The table below gives the Young's modulus, transverse speed of sound, bulk modulus and Poisson's ratio of 10 crystals of space group Pm. All values come from Stillinger-Weber calculations carried out in LAMMPS.

| crystal | Young's modulus (GPa) | transverse speed of sound (km/s) | bulk modulus (GPa) | Poisson's ratio |
|---|---|---|---|---|
| Hg4TeSeS2 | 51.39 | 1.542 | 55.90 | 0.35 |
| Zn6Te3Se2S | 86.08 | 2.477 | 79.48 | 0.32 |
| ZnCd2HgTe4 | 49.36 | 1.709 | 45.18 | 0.32 |
| Zn8Cd2Te5Se4S | 74.66 | 2.273 | 66.60 | 0.31 |
| Zn8Cd2Te3Se4S3 | 83.01 | 2.465 | 72.03 | 0.31 |
| ZnCd2Te3 | 53.31 | 1.871 | 46.22 | 0.31 |
| Zn3Cd3Te4SeS | 65.95 | 2.118 | 56.92 | 0.31 |
| Cd3HgTe3S | 54.22 | 1.817 | 46.68 | 0.31 |
| Zn5Cd3S8 | 93.72 | 2.847 | 80.67 | 0.31 |
| ZnCd3SeS3 | 97.46 | 2.812 | 64.56 | 0.25 |

Zn5Cd3S8 shows the highest bulk modulus in the table (80.67 GPa), while ZnCd2HgTe4 shows the lowest (45.18 GPa). A higher Young's modulus tends to go with a higher bulk modulus in this table. Compare ZnCd3SeS3 with Zn6Te3Se2S. The Young's modulus of ZnCd3SeS3 is higher (97.46 GPa against 86.08 GPa), while its bulk modulus is lower (64.56 GPa against 79.48 GPa). The 3 crystals that contain mercury have a mean bulk modulus of 49.25 GPa, the others one of 66.64 GPa.